For 8 elemental crystals I calculated the product of resistivity and mean free path and Drude plasma energy with AM05, running the calculations in Elk. The table lists the results. Before these calculations, the crystal structures were relaxed with PBEsol.

```
crystal,resistivity × mean free path (×10⁻¹⁶ Ω m²),Drude plasma energy (eV)
Sr (bcc),31.072,2.54
Na (bcc),14.008,6.02
Na (fcc),13.968,6.02
Ca (fcc),11.932,4.12
Au (fcc),8.362,8.93
Ta (bcc),4.143,9.07
Nb (bcc),3.847,9.41
Ir (fcc),3.700,10.70
```

The Drude plasma energy and the product of resistivity and mean free path tend to run against each other: where the Drude plasma energy is higher, the product of resistivity and mean free path is mostly smaller. Compare Na (bcc) with Ca. With 6.02 eV against 4.12 eV, Na (bcc) has a higher Drude plasma energy, yet its product of resistivity and mean free path of 14.008 ×10⁻¹⁶ Ω m² is larger than the 11.932 ×10⁻¹⁶ Ω m² of Ca. I find the highest Drude plasma energy for Ir (10.70 eV) and the lowest Drude plasma energy for Sr (2.54 eV).